Listed are 11 crystals of the Cu3Au type with their lattice parameter a and minimum optical phonon frequency, all calculated with EAM as implemented in LAMMPS 22 Jul 2025.

| crystal | a (Å) | min. optical phonon at Γ (cm⁻¹) |
|---|---|---|
| Ni3Cu | 3.544 | 202.5 |
| NiCu3 | 3.594 | 178.8 |
| Fe3Pt | 3.627 | 144.6 |
| Cu3Ag | 3.758 | 128.4 |
| Fe3Au | 3.726 | 124.9 |
| TaMo3 | 4.106 | 122.7 |
| Al3Au | 4.067 | 117.6 |
| TaW3 | 4.126 | 116.3 |
| NiPt3 | 3.814 | 105.8 |
| TiPt3 | 3.957 | 92.2 |
| Au3Pt | 4.101 | 78.5 |

The lattice parameter a of TaW3, 4.126 Å, is the largest lattice parameter a listed, while that of Ni3Cu, 3.544 Å, is the smallest lattice parameter a. The minimum optical phonon frequency tends to run against the lattice parameter a: a larger lattice parameter a usually comes with a lower minimum optical phonon frequency.

The tendency does not hold for TaMo3 and NiPt3. With a larger lattice parameter a (4.106 Å against 3.814 Å), TaMo3 still has a higher minimum optical phonon frequency (122.7 cm⁻¹ against 105.8 cm⁻¹). The mean lattice parameter a is 3.632 Å for the 3 crystals that contain copper and 3.941 Å for all others.